The following data cover 6 crystals that contain gallium. Their effective electron mass, band gap and refractive index were calculated with r2SCAN+D3(BJ)-ATM, using the unnamed code. Each structure had first been relaxed with r2SCAN. The column of mean atomic mass follows directly from each formula rather than from the calculations.

```
crystal            electron mass (mₑ)  band gap (eV)  mean atomic mass (u)  long-wavelength refractive index
GaCd2AgS4 (I-42m)               0.165           1.45                 66.33                             2.410
ScGaSiGeO7 (P1)                 0.468           4.65                 29.76                             1.856
Ga2SiGeO7 (Cm)                  0.347           3.57                 32.01                             1.822
Ga2TeSeS (Cc)                   0.408           2.26                 75.62                             2.464
Ga2InAg3S6 (C2/m)               0.188           1.40                 64.19                             2.646
AlGa3InBP6 (P1)                 0.372           1.49                 45.64                             3.081
```

At 3.081, the refractive index of AlGa3InBP6 is the highest in the table. The refractive index of Ga2SiGeO7, at 1.822, is the lowest. The refractive indices and band gaps broadly run in opposite directions: crystals with a higher refractive index mostly show a smaller band gap. One departure from the tendency involves ScGaSiGeO7 and Ga2SiGeO7. Although ScGaSiGeO7 has the higher refractive index of the two, at 1.856 against 1.822, its band gap of 4.65 eV is larger than the 3.57 eV of Ga2SiGeO7.